Calculated heat capacity at 300 K and Drude plasma energy for crystals with the fcc structure

This table records the calculated heat capacity at 300 K and Drude plasma energy for 9 crystals with the fcc structure. All calculations were done with PBEsol in Quantum ESPRESSO.

```
crystal  isobaric heat capacity at 300 K (J/(K·mol of atoms))  Drude plasma energy (eV)
Rh                                                      24.69                     10.17
Tc                                                      25.04                     10.65
Ru                                                      24.67                     10.70
Pd                                                      25.60                      7.44
Hf                                                      25.76                      6.57
Al                                                      23.80                     12.48
La                                                      25.96                      6.12
Li                                                      23.58                      6.65
Y                                                       25.70                      4.39
```

Of the crystals in the table, La had the highest heat capacity at 300 K, at 25.96 J/(K·mol of atoms), and Li the lowest heat capacity at 300 K, at 23.58 J/(K·mol of atoms). A higher Drude plasma energy tended to go with a lower heat capacity at 300 K in this set. Against this tendency, Tc had a higher Drude plasma energy than Li (10.65 eV against 6.65 eV) but a heat capacity at 300 K that was higher (25.04 J/(K·mol of atoms) against 23.58 J/(K·mol of atoms)).